Table of gap between filled and empty levels and maximum atomic spin moment for point defects in crystals that contain lanthanum

The 6 point defects in crystals that contain lanthanum in this table are compared by gap between filled and empty levels and maximum atomic spin moment. The calculations used LDA and were run in the unnamed plane-wave code.

| crystal | crystal structure | defect | gap between filled and empty levels (eV) | max. spin moment of an atom (μB) |
|---|---|---|---|---|
| La2O3 | C2/m | N-doped, −2.4% biaxial strain in the (10-10) plane, cell of 40 atoms | 0.152 | 0.561 |
| LaYAl2O6 | R32 | Pb-doped, cell of 40 atoms | 0.143 | 0.139 |
| La2I3Cl3 | Amm2 | La interstitial, cell of 25 atoms | 0.025 | 0.144 |
| La3LuO6 | Cm | La vacancy (site 3 of 3), cell of 29 atoms | 0.000 | 0.356 |
| LaYO3 | P-3m1 | Sr-doped, cell of 30 atoms | 0.000 | 0.151 |
| La3YO6 | Cm | La vacancy (site 2 of 3), cell of 29 atoms | 0.000 | 0.279 |

In this set of crystals, gap between filled and empty levels and maximum atomic spin moment appear to be unrelated.